Computed values for films that contain tellurium: mean nearest-neighbour distance and surface energy

The table below lists the mean nearest-neighbour distance and surface energy of 9 films that contain tellurium, all calculated with MACE-MPA-0 in MACE.

| crystal | crystal structure | film | mean nearest-neighbour distance (Å) | surface energy (J/m²) |
|---|---|---|---|---|
| BaTe(110) | rock salt | 12.3 Å | 3.47 | 0.51 |
| La2SbTe3(100) | P4/nmm | 8.8 Å | 3.12 | 0.56 |
| SmTe(10-10) | NiAs type | 3.8 Å | 3.08 | 0.55 |
| CdTe(110) | rock salt | 8.6 Å | 2.87 | 0.21 |
| Ge2BiSbTe5(010) | Cm | 9.3 Å | 2.84 | 0.14 |
| MgZnCd2Te4(010) | Cm | 9.2 Å | 2.73 | 0.19 |
| NiCuTeSe(11-20) | R3m | 3.7 Å | 2.38 | 0.18 |
| Zn3TeSeS(100) | Imm2 | 4.0 Å | 2.38 | 0.19 |
| ZnSnTeC(11-20) | R3m | 5.7 Å | 2.11 | 0.02 |

The surface energy ranges from 0.02 J/m² for ZnSnTeC(11-20) to 0.56 J/m² for La2SbTe3(100). A larger mean nearest-neighbour distance usually goes together with a higher surface energy in this table. A case that does not fit is that of Ge2BiSbTe5(010) and Zn3TeSeS(100). The mean nearest-neighbour distance is 2.84 Å for Ge2BiSbTe5(010) and 2.38 Å for Zn3TeSeS(100), and the surface energy is 0.14 J/m² and 0.19 J/m², so the crystal with the larger mean nearest-neighbour distance here has the lower surface energy. Of the crystals listed, 3 contain zinc. Their mean surface energy is 0.13 J/m², while the mean for all others is 0.36 J/m².